### Computed values for crystals that contain zinc: volume per atom, elastic constant C11, longitudinal speed of sound and maximum zone-centre phonon frequency without LO shift

Calculations with PET-MAD-S 1.6 in UPET 0.3.1 gave the volume per atom, elastic constant C11, longitudinal speed of sound and maximum zone-centre phonon frequency without LO shift of 19 crystals that contain zinc. The table below shows the results.

| crystal | structure | volume per atom (Å³) | C11 (GPa) | longitudinal speed of sound (km/s) | max. phonon at Γ, no LO shift (cm⁻¹) |
|---|---|---|---|---|---|
| ZnCdPF | P-6m2 | 18.5 | 115.1 | 4.7 | 364.1 |
| HgZnTe2 | P3m1 | 31.9 | 61.4 | 3.0 | 172.7 |
| ZnGeN2 | R3m | 11.5 | 303.8 | 6.8 | 799.6 |
| Zn5Te4Se | R3m | 27.3 | 86.8 | 3.8 | 220.2 |
| Y3ZnN | Pm-3m | 21.7 | 151.5 | 5.3 | 381.6 |
| HfZnO3 | R3c | 11.6 | 315.9 | 5.9 | 766.2 |
| ZnPbSe2 | R-3m | 23.7 | 86.3 | 3.5 | 171.5 |
| ZnO | rock salt | 9.7 | 248.9 | 6.3 | 256.1 |
| Y4Zn2CuIr | R-3m | 21.3 | 122.4 | 4.1 | 175.9 |
| Zn6TeSe3S2 | P3m1 | 22.6 | 102.5 | 4.5 | 325.2 |
| Zn4SO7 | F-43m | 11.5 | 162.6 | 6.2 | 706.1 |
| MgZn2Hg3S6 | P3m1 | 23.3 | 82.9 | 3.9 | 383.7 |
| Zn3Be2Se4S | I-4m2 | 19.8 | 127.0 | 5.1 | 545.8 |
| MgZnSnSe4 | I-4 | 27.2 | 44.5 | 3.5 | 281.1 |
| Zn3Te2Se | P3m1 | 26.6 | 88.7 | 3.9 | 213.7 |
| ZnPtAs2 | R3m | 21.9 | 94.8 | 3.5 | 253.4 |
| MgZnSe2 | R-3m | 19.7 | 121.0 | 4.7 | 275.6 |
| ZnTlF3 | cubic perovskite | 14.0 | 122.3 | 4.0 | 361.1 |
| K2ZnSiSe4 | I-4 | 27.9 | 64.1 | 3.5 | 411.1 |

The longitudinal speed of sound and the elastic constant C11 tend to rise together. A higher longitudinal speed of sound usually goes with a higher elastic constant C11. MgZn2Hg3S6 and ZnPtAs2 are an exception. MgZn2Hg3S6 has the higher longitudinal speed of sound (3.9 km/s against 3.5 km/s). Yet its elastic constant C11 is lower, at 82.9 GPa against 94.8 GPa.